### Calculated shear modulus, elastic constant C13, Fermi velocity and elastic constant C11 of crystals of space group P4/mmm

This entry collects shear modulus, elastic constant C13, Fermi velocity and elastic constant C11 for 9 crystals of space group P4/mmm. The values come from PBEsol calculations carried out in VASP.

| crystal | shear modulus (GPa) | C13 (GPa) | mean Fermi velocity (×10⁵ m/s) | C11 (GPa) |
|---|---|---|---|---|
| NbCoRu2 | 134.04 | 234.30 | 4.1 | 396 |
| Ta2PtW | 86.22 | 238.15 | 4.0 | 381 |
| Zr2BC | 126.08 | 87.12 | 6.8 | 356 |
| MgNbPt2 | 97.31 | 131.54 | 6.1 | 343 |
| Co2AgMo | 79.35 | 212.86 | 2.3 | 327 |
| HfNbSi2 | 52.66 | 41.46 | 4.0 | 211 |
| NiCu2Ag | 54.30 | 149.48 | 4.8 | 208 |
| Cd2Rh | 46.36 | 81.61 | 7.4 | 186 |
| LiInSe | 14.55 | −1.09 | 7.2 | 53 |

On the whole, the elastic constant C11 tends to be higher where the shear modulus is higher. Compare Zr2BC and Ta2PtW: the shear modulus is higher for Zr2BC (126.08 GPa as opposed to 86.22 GPa), yet the elastic constant C11 of Zr2BC is lower, at 356 GPa against 381 GPa. The shear modulus is highest for NbCoRu2, at 134.04 GPa, and lowest for LiInSe, at 14.55 GPa.